Computed band gap and effective electron mass across crystals of four elements

This table covers 10 crystals of four elements. Their band gap and effective electron mass come from PBEsol calculations run in ABINIT. All calculations use structures previously relaxed with PBE. Of the quantities shown, the mean atomic mass is the one set by the formula alone.

| crystal | structure | band gap (eV) | electron mass (mₑ) | mean atomic mass (u) |
|---|---|---|---|---|
| Ga5InAs3P3 | P3m1 | 0.4 | 0.032 | 65.1 |
| ZnCd2Se2S | I-4m2 | 0.6 | 0.070 | 80.0 |
| ZnCdGe2O6 | R3 | 1.6 | 0.192 | 41.9 |
| Cs2SnI3Cl3 | Fmm2 | 0.8 | 0.413 | 96.8 |
| Rb4BrClF2 | P4/m | 3.6 | 0.422 | 61.9 |
| BaSrHf2O6 | Fm-3m | 3.6 | 0.471 | 67.8 |
| Sr2CaMgF8 | I4/mmm | 6.0 | 0.548 | 32.6 |
| Ba2ScTaO6 | Amm2 | 1.5 | 0.732 | 59.7 |
| YBe2N2Cl | P-6m2 | 1.0 | 1.037 | 28.4 |
| Li4ZrS3O | Cmc2_1 | 2.6 | 1.720 | 25.7 |

Of all entries, Li4ZrS3O reaches the largest effective electron mass (1.720 mₑ) and Ga5InAs3P3 the smallest (0.032 mₑ). Where the effective electron mass is larger, the mean atomic mass is usually lower.

Compare Cs2SnI3Cl3 with Ga5InAs3P3: the effective electron mass is 0.413 mₑ against 0.032 mₑ, while the mean atomic mass is 96.8 u against 65.1 u, so Cs2SnI3Cl3 has the higher mean atomic mass despite the larger effective electron mass. Another case runs against the trend. BaSrHf2O6 has a larger effective electron mass than ZnCdGe2O6, 0.471 mₑ against 0.192 mₑ, but its mean atomic mass of 67.8 u is higher than the 41.9 u of ZnCdGe2O6.

Whether every one of these crystals can be made is not settled by such calculations. Some are known only on paper.